### Crystals that contain sulfur: band gaps

Calculated values, PBE in CP2K: band gaps for 10 crystals that contain sulfur, one row per crystal. The structures are not relaxed at this level. I took them from a PBEsol relaxation done beforehand. Unlike the other columns, the mean atomic mass is not computed but read off the formula.

| crystal | mean atomic mass (u) | band gap (eV) |
|---|---|---|
| Ti2NbMoS8 (C2/m) | 45.1 | 0.000 |
| Pb4TeSe2S (P4mm) | 143.3 | 0.308 |
| Co3Ge2S2 (R-3m) | 55.2 | 0.000 |
| ZnS (wurtzite) | 48.7 | 2.275 |
| PbSO3 (P2_1/m) | 57.5 | 3.348 |
| Li6CS (P-6m2) | 10.7 | 0.000 |
| WSiS5 (I4mm) | 53.2 | 0.000 |
| LiNbS2 (P6_3/mmc) | 41.0 | 0.687 |
| CrAgSnS4 (P2/m) | 58.1 | 0.000 |
| Mg5Cd3S8 (P222) | 44.7 | 2.418 |

Similar mean atomic mass, different band gap: Ti2NbMoS8 has 45.1 u and 0.000 eV, Mg5Cd3S8 has 44.7 u and 2.418 eV. In these crystals the mean atomic mass and the band gap look unrelated.

I expect these PBE band gaps to be on the low side compared with measurements. Not all of these crystals are known to be makeable. Calculations like these cannot settle that, and some exist only on paper.